### Table of density of states near the Fermi level and lattice parameter a for crystals of space group P3m1 that contain sulfur

For 10 crystals of space group P3m1 that contain sulfur I calculated the density of states near the Fermi level and lattice parameter a with rev-vdW-DF2, using VASP, and collected the results below.

```
crystal,DOS within 0.2 eV of the Fermi level (states/eV per atom),a (Å)
PtSnSe3S,0.098,3.765
HfMoTe3S,0.348,3.606
Ti2VSe4S2,0.368,3.420
Sn2SeS3,0.393,3.731
ReMoSe3S,0.498,3.231
NbSnSe3S,0.560,3.573
MoSnTe2S2,0.586,3.241
Re2SeS3,0.814,3.178
FeReSe2S2,0.870,3.177
Nb2TeSeS2,0.918,3.450
```

Crystals with a higher density of states near the Fermi level mostly have a smaller lattice parameter a, though not in every case. Compare Nb2TeSeS2 and ReMoSe3S: Nb2TeSeS2 has a density of states near the Fermi level of 0.918 states/eV per atom and ReMoSe3S one of 0.498 states/eV per atom, so Nb2TeSeS2 has the higher density of states near the Fermi level. Its lattice parameter a is larger, though: 3.450 Å for Nb2TeSeS2, 3.231 Å for ReMoSe3S. PtSnSe3S has the largest lattice parameter a in the table at 3.765 Å, and FeReSe2S2 the smallest at 3.177 Å.